For 7 point defects in crystals that contain aluminium, the outward shift of the neighbours, maximum shift of a host atom and defect formation energy were calculated with PET-OMat-S in UPET. The results are given in the following table.

```
crystal     crystal structure                                                                        defect  mean outward shift of neighbours (Å)  max. shift of a host atom (Å)  defect formation energy (eV)
GaAlAs2                  P3m1                                    Ga vacancy (site 1 of 3), cell of 47 atoms                                −0.118                          0.285                           3.0
AlIn2SbAs2               P3m1                                           Al-on-Sb antisite, cell of 24 atoms                                −0.110                          0.151                           1.1
NbAl6W                   Cmmm                                           Al-on-Nb antisite, cell of 32 atoms                                 0.000                          0.060                           2.5
Al5Rh4Ir                 P4/m                                   Al vacancy (next to 8 Rh), cell of 29 atoms                                 0.001                          0.059                           2.3
AlRu                     R-3m  Ru-on-Al antisite, −1.5% biaxial strain in the (111) plane, cell of 32 atoms                                 0.007                          0.019                           0.6
Al2AsP                    R3m                     P-on-Al antisite (next to 3 As and 1 P), cell of 28 atoms                                 0.047                          0.069                           2.7
GaAl3N4                  P3m1                                    Al vacancy (site 1 of 3), cell of 31 atoms                                 0.207                          0.218                           8.9
```

The defect formation energy ranges from 0.6 eV for the Ru-on-Al antisite in AlRu to 8.9 eV for the Al vacancy in GaAl3N4. As a rule, though not without exceptions, the crystals with the higher defect formation energy are also those with the larger maximum shift of a host atom. One exception is the Al-on-Nb antisite in NbAl6W, compared with the Al-on-Sb antisite in AlIn2SbAs2. Although the defect formation energy of the Al-on-Nb antisite in NbAl6W is higher (2.5 eV against 1.1 eV), its maximum shift of a host atom (0.060 Å) is smaller than that of the Al-on-Sb antisite in AlIn2SbAs2 (0.151 Å).

The defects are treated as neutral, and the energies are referenced to the pure elements as the source and sink of atoms.